# Computed distance to the site's neighbours, substitution energy and change in volume per atom for point defects in crystals that contain tellurium

This table contains the distance to the site's neighbours, substitution energy and change in volume per atom of 6 point defects in crystals that contain tellurium. All values were obtained from calculations with PET-MAD-S 1.6 in UPET 0.3.1.

| crystal | crystal structure | defect | mean distance to neighbours (Å) | substitution energy (eV) | change in volume (%) |
|---|---|---|---|---|---|
| GaInTe2 | R-3m | Pb-doped, cell of 52 atoms | 3.18 | 0.0 | 0.7 |
| SnPb3Te3Se | P4/mmm | Bi-doped, cell of 32 atoms | 3.17 | 0.9 | −0.1 |
| SnPbTe2 | P4/mmm | Se-doped, cell of 32 atoms | 3.14 | −0.1 | −0.9 |
| PtTe2 | CdI2 type | Al-doped, cell of 27 atoms | 2.77 | 0.3 | 2.0 |
| Ga2HgTe4 | I-4 | Ge-doped, cell of 35 atoms | 2.64 | 1.1 | 0.4 |
| GaTlTeSe | Ama2 | P-doped, cell of 32 atoms | 2.35 | 1.7 | −0.9 |

In most cases, a larger distance to the site's neighbours is accompanied by a lower substitution energy. The tendency does not hold for Pb-doped GaInTe2 and Se-doped SnPbTe2. The distance to the site's neighbours is 3.18 Å for Pb-doped GaInTe2 and 3.14 Å for Se-doped SnPbTe2, but the substitution energy of Pb-doped GaInTe2, 0.0 eV, is higher than the −0.1 eV of Se-doped SnPbTe2. With values of 3.18 Å and 3.17 Å, Pb-doped GaInTe2 and Bi-doped SnPb3Te3Se are nearly alike in distance to the site's neighbours, whereas their substitution energy of 0.0 eV and 0.9 eV sets them clearly apart. The substitution energy ranges from −0.1 eV for Se-doped SnPbTe2 to 1.7 eV for P-doped GaTlTeSe. Each defect is taken to be neutral, and its energy is calculated for the exchange of atoms with the pure elements.